### Comparing mean nearest-neighbour distance, bulk modulus and Poisson's ratio across crystals that contain chlorine

The table lists the mean nearest-neighbour distance, bulk modulus and Poisson's ratio of 19 crystals that contain chlorine. All values were calculated with PBE+D3(BJ) in VASP 6.6.1.

```
crystal            mean nearest-neighbour distance (Å)  bulk modulus (GPa)  Poisson's ratio
TaBiCl8 (P2)                                      2.40                 9.5           0.3004
KNbCl6 (F-43m)                                    2.50                12.3           0.3284
BaCl2 (CdI2 type)                                 3.09                13.8           0.3161
MgCl2 (P-4m2)                                     2.35                14.6           0.2944
CdGeCl6 (R3)                                      2.37                15.3           0.2940
LiBiCl4 (C2/m)                                    2.63                15.6           0.2691
ZnCl2 (P4_2/nmc)                                  2.29                17.7           0.2788
AlInAg2Cl8 (P-1)                                  2.44                19.6           0.3083
MgCl2 (Pmma)                                      2.45                21.0           0.3259
Mg2CdCl6 (P-31m)                                  2.53                22.2           0.2794
MgCdCl4 (P2/m)                                    2.54                22.2           0.2843
ZnCdCl4 (P2/m)                                    2.51                23.4           0.2979
Mg2ZnCl6 (C2/m)                                   2.48                23.5           0.2714
MgZnCl4 (P2/m)                                    2.48                23.6           0.2766
ZnCl2 (R-3m)                                      2.47                25.6           0.2949
BaCl2 (fluorite)                                  3.17                31.6           0.3323
Mg2PCl (R3m)                                      2.45                34.7           0.3480
CuAsPCl (P3m1)                                    2.46                49.2           0.3336
Hf2BrN2Cl (R3m)                                   2.34                55.9           0.3013
```

The bulk modulus does not tell us much about the Poisson's ratio in this table. There is no clear pattern. Of all the crystals, Hf2BrN2Cl has the highest bulk modulus (55.9 GPa). TaBiCl8 has the lowest bulk modulus (9.5 GPa).